The following table gives calculated band gap and effective electron mass for 7 crystals of space group C2. The calculations used PBE+D4 and were carried out in CP2K. Before these calculations, all structures had been relaxed with PBE. The mean atomic mass in the table is not a calculated result. It follows directly from the formula.

| crystal | band gap (eV) | electron mass (mₑ) | mean atomic mass (u) |
|---|---|---|---|
| AlInHgTe2Se2 | 0.809 | 0.1 | 107.93 |
| AlInHgSe2O2 | 0.828 | 0.2 | 76.05 |
| CsRbGa2S4 | 2.842 | 0.3 | 60.76 |
| AgAu3As4O12 | 1.495 | 0.7 | 59.52 |
| Ag3AuAs4O12 | 1.150 | 0.6 | 50.61 |
| MgZn3Cd2O6 | 0.518 | 0.1 | 45.10 |
| Mg2Zn3CdO6 | 1.066 | 0.2 | 37.76 |

In most rows, a larger band gap is paired with a larger effective electron mass. Treat this as a tendency, not a rule. When CsRbGa2S4 and AgAu3As4O12 are compared, the tendency is reversed: CsRbGa2S4 has the larger band gap, 2.842 eV against 1.495 eV, yet its effective electron mass is smaller, 0.3 mₑ against 0.7 mₑ.